Calculated band gaps for crystals that contain indium

The following 15 crystals that contain indium were calculated with PBEsol in FLEUR, and the table reports their band gaps. Before these calculations, all structures were relaxed with PBE. Unlike the other columns, the mean atomic mass is obtained from the formula rather than from the calculations.

```json
[
  {"crystal": "Ga2InBi3", "structure": "I-4m2", "mean atomic mass (u)": 146.87, "band gap (eV)": 0.0},
  {"crystal": "AgInTe2", "structure": "R3m", "mean atomic mass (u)": 119.47, "band gap (eV)": 0.0},
  {"crystal": "AlGaIn3Sb5", "structure": "Cm", "mean atomic mass (u)": 105.00, "band gap (eV)": 0.0},
  {"crystal": "In2CdSe4", "structure": "spinel", "mean atomic mass (u)": 93.99, "band gap (eV)": 0.0},
  {"crystal": "In4As3P", "structure": "P3m1", "mean atomic mass (u)": 89.38, "band gap (eV)": 0.0},
  {"crystal": "InP", "structure": "zinc blende", "mean atomic mass (u)": 72.90, "band gap (eV)": 0.3},
  {"crystal": "AlIn3P4", "structure": "P-43m", "mean atomic mass (u)": 61.92, "band gap (eV)": 1.0},
  {"crystal": "Mn3InC", "structure": "Pm-3m", "mean atomic mass (u)": 58.33, "band gap (eV)": 0.0},
  {"crystal": "HfZnIn2O6", "structure": "R-3", "mean atomic mass (u)": 56.95, "band gap (eV)": 2.0},
  {"crystal": "Ga2InN3", "structure": "Imm2", "mean atomic mass (u)": 49.38, "band gap (eV)": 0.5},
  {"crystal": "GaInO3", "structure": "R32", "mean atomic mass (u)": 46.51, "band gap (eV)": 1.3},
  {"crystal": "ScInCu2O4", "structure": "P2/m", "mean atomic mass (u)": 43.86, "band gap (eV)": 1.2},
  {"crystal": "ScInCu2O4", "structure": "P-3m1", "mean atomic mass (u)": 43.86, "band gap (eV)": 0.6},
  {"crystal": "InAlN2", "structure": "Pmn2_1", "mean atomic mass (u)": 42.45, "band gap (eV)": 0.9},
  {"crystal": "Sc3InN4", "structure": "P4/mmm", "mean atomic mass (u)": 38.21, "band gap (eV)": 0.3}
]
```

The 4 crystals that contain oxygen have a mean band gap of 1.3 eV, compared with 0.3 eV for the others. The band gaps and mean atomic masses broadly run against each other: where the band gap is larger, the mean atomic mass is mostly lower. A case that does not fit is the comparison of HfZnIn2O6 (band gap 2.0 eV, mean atomic mass 56.95 u) with Sc3InN4 (band gap 0.3 eV, mean atomic mass 38.21 u), where the larger band gap is accompanied by a higher mean atomic mass. Another exception concerns AlIn3P4 and Ga2InN3. Although the band gap of AlIn3P4 (1.0 eV) is larger than that of Ga2InN3 (0.5 eV), the mean atomic mass of AlIn3P4 (61.92 u) is higher than that of Ga2InN3 (49.38 u).

Band gaps calculated with PBEsol are usually smaller than measured ones.